### Calculated Debye temperature and minimum optical phonon frequency for crystals of three elements

Entries: 10 crystals of three elements. Columns: Debye temperature and minimum optical phonon frequency, as calculated with MACE-MPA-0 in MACE. Mean atomic mass comes from the formula alone, not from the calculations.

| crystal | structure | mean atomic mass (u) | elastic Debye temperature (K) | min. optical phonon at Γ (cm⁻¹) |
|---|---|---|---|---|
| InAu6Sn | P-6m2 | 176.9 | 99.36 | 22.19 |
| Pt2SiGe | P2_1/m | 122.7 | 279.06 | 29.91 |
| CoNi3Cu4 | R3m | 61.1 | 419.60 | 47.20 |
| Co3Rh2Ru | P3m1 | 80.6 | 474.29 | 73.21 |
| WMoN2 | P3m1 | 77.0 | 323.50 | 82.78 |
| Fe2Ni3Pt3 | P-4m2 | 109.1 | 359.51 | 90.04 |
| MgTiO3 | C2/m | 24.0 | 592.25 | 105.56 |
| Co2RhW | P4/mmm | 101.2 | 492.30 | 115.11 |
| ZrWSi4 | F222 | 64.6 | 518.73 | 117.27 |
| TaVC | P3m1 | 81.3 | 443.99 | 160.16 |

Crystals with a higher minimum optical phonon frequency mostly have a higher Debye temperature. TaVC and MgTiO3 run against this: TaVC has the higher minimum optical phonon frequency (160.16 cm⁻¹ against 105.56 cm⁻¹), yet its Debye temperature is lower, 443.99 K against 592.25 K. Likewise, WMoN2 has a higher minimum optical phonon frequency than CoNi3Cu4 (82.78 cm⁻¹ against 47.20 cm⁻¹) while its Debye temperature (323.50 K) is lower than that of CoNi3Cu4 (419.60 K).